Ionisation energy, minimum direct gap and electron affinity: films that contain arsenic

This table holds calculated ionisation energy, minimum direct gap and electron affinity for 10 films that contain arsenic. The method is vdW-DF-cx, and the program is SIESTA. All structures were first relaxed with PBEsol. The calculations here then started from them.

| crystal | crystal structure | film | ionisation energy (eV) | minimum direct gap (eV) | electron affinity (eV) |
|---|---|---|---|---|---|
| NaZnAs(100) | P4/nmm | 8.2 Å | 3.43 | 0.41 | 3.023 |
| Ga3AsPN(010) | Cm | 3.7 Å | 5.53 | 2.33 | 3.462 |
| Ga2BiAs(11-20) | R3m | 4.2 Å | 4.65 | 1.49 | 3.494 |
| Al2AsP(11-20) | R3m | 3.9 Å | 5.71 | 2.23 | 3.568 |
| Ga4SbAs3(010) | Cm | 4.1 Å | 5.27 | 1.66 | 3.603 |
| GaInSbAs(11-20) | P3m1 | 8.6 Å | 4.84 | 1.16 | 3.686 |
| Ga3AsP2(100) | Cmc2_1 | 17.5 Å | 5.00 | 1.45 | 3.728 |
| Al2Ga3SbAs4(11-20) | R3m | 8.2 Å | 4.93 | 1.32 | 3.982 |
| GaIn3As4(010) | Cm | 10.6 Å | 4.83 | 0.84 | 3.996 |
| AlIn4As3P2(100) | I-4m2 | 6.3 Å | 5.02 | 0.87 | 4.647 |

The minimum direct gap ranges from 0.41 eV for NaZnAs(100) up to 2.33 eV for Ga3AsPN(010). Crystals with a higher ionisation energy mostly have a larger minimum direct gap too. Ga2BiAs(11-20) and AlIn4As3P2(100) are one counterexample. The ionisation energy of AlIn4As3P2(100) (5.02 eV) is higher than that of Ga2BiAs(11-20) (4.65 eV), but the minimum direct gap of AlIn4As3P2(100) (0.87 eV) is smaller than that of Ga2BiAs(11-20) (1.49 eV). Split the table: 3 crystals contain indium. Their mean minimum direct gap is 0.96 eV, against 1.56 eV for the rest.